Results for crystals of space group P4/mmm: elastic constant C11, density, elastic constant C44 and Debye temperature

The table lists elastic constant C11, density, elastic constant C44 and Debye temperature for 10 crystals of space group P4/mmm, calculated with PET-MAD-S 1.6 in UPET.

```json
[
  {"crystal": "NbMoC2", "C11 (GPa)": 398.8, "density (g/cm³)": 8.138, "C44 (GPa)": 84.0, "elastic Debye temperature (K)": 578.95},
  {"crystal": "ZrAl", "C11 (GPa)": 170.0, "density (g/cm³)": 5.108, "C44 (GPa)": 88.5, "elastic Debye temperature (K)": 403.28},
  {"crystal": "NbMo5", "C11 (GPa)": 306.2, "density (g/cm³)": 9.835, "C44 (GPa)": 81.1, "elastic Debye temperature (K)": 396.43},
  {"crystal": "Ti3Ru2W", "C11 (GPa)": 313.6, "density (g/cm³)": 9.767, "C44 (GPa)": 64.6, "elastic Debye temperature (K)": 383.20},
  {"crystal": "NbMo3", "C11 (GPa)": 259.7, "density (g/cm³)": 9.747, "C44 (GPa)": 67.5, "elastic Debye temperature (K)": 370.16},
  {"crystal": "TaNbSi2", "C11 (GPa)": 232.6, "density (g/cm³)": 8.200, "C44 (GPa)": 20.6, "elastic Debye temperature (K)": 344.80},
  {"crystal": "BaSrF4", "C11 (GPa)": 106.3, "density (g/cm³)": 4.639, "C44 (GPa)": 32.2, "elastic Debye temperature (K)": 334.31},
  {"crystal": "LiSb", "C11 (GPa)": 103.0, "density (g/cm³)": 4.944, "C44 (GPa)": 7.0, "elastic Debye temperature (K)": 207.23},
  {"crystal": "NbAu3", "C11 (GPa)": 208.2, "density (g/cm³)": 15.957, "C44 (GPa)": 42.8, "elastic Debye temperature (K)": 199.50},
  {"crystal": "VAu3", "C11 (GPa)": 207.4, "density (g/cm³)": 16.051, "C44 (GPa)": 32.1, "elastic Debye temperature (K)": 190.52}
]
```

Debye temperature and elastic constant C44 tend to move together here. Crystals with a higher Debye temperature mostly show a higher elastic constant C44. Compared with NbAu3, TaNbSi2 has a higher Debye temperature (344.80 K against 199.50 K) but a lower elastic constant C44 (20.6 GPa against 42.8 GPa), contrary to the tendency. Averaged over the 3 entries that contain molybdenum, the elastic constant C44 is 77.5 GPa, compared with 41.1 GPa for the rest. The elastic constant C44 ranges from 7.0 GPa for LiSb to 88.5 GPa for ZrAl.